This table brings together 11 crystals that contain copper and their c-axis product of resistivity and mean free path, mean nearest-neighbour distance and c-axis Drude plasma energy. The numbers come from PBE calculations run in VASP.

```
crystal   structure  c-axis product of resistivity and mean free path (×10⁻¹⁶ Ω m²)  mean nearest-neighbour distance (Å)  c-axis Drude plasma energy (eV)
FeCu       I4_1/amd                                                           6.248                                2.536                             6.06
Cu2AgSn       P-6m2                                                           8.251                                2.571                             7.70
Al2CuIr      P4/mmm                                                           8.896                                2.595                             6.35
Cu3Rh          R-3m                                                           9.003                                2.575                             5.99
CuPd      CsCl type                                                           9.752                                2.611                             5.66
AlCoCu         P3m1                                                          10.557                                2.498                             5.57
Al2CoCu      P4/mmm                                                          11.052                                2.505                             5.78
TiCu           P3m1                                                          11.566                                2.687                             3.74
Ti2Cu2Ag        R3m                                                          12.791                                2.737                             3.74
TiAlCoCu       P4mm                                                          16.559                                2.523                             3.48
TiCoCuPt       P4mm                                                          29.704                                2.573                             2.52
```

In this table, the c-axis Drude plasma energy and the mean nearest-neighbour distance show no clear relation to each other. No crystal here goes above the mean nearest-neighbour distance of Ti2Cu2Ag, which is 2.737 Å, or below that of AlCoCu, which is 2.498 Å.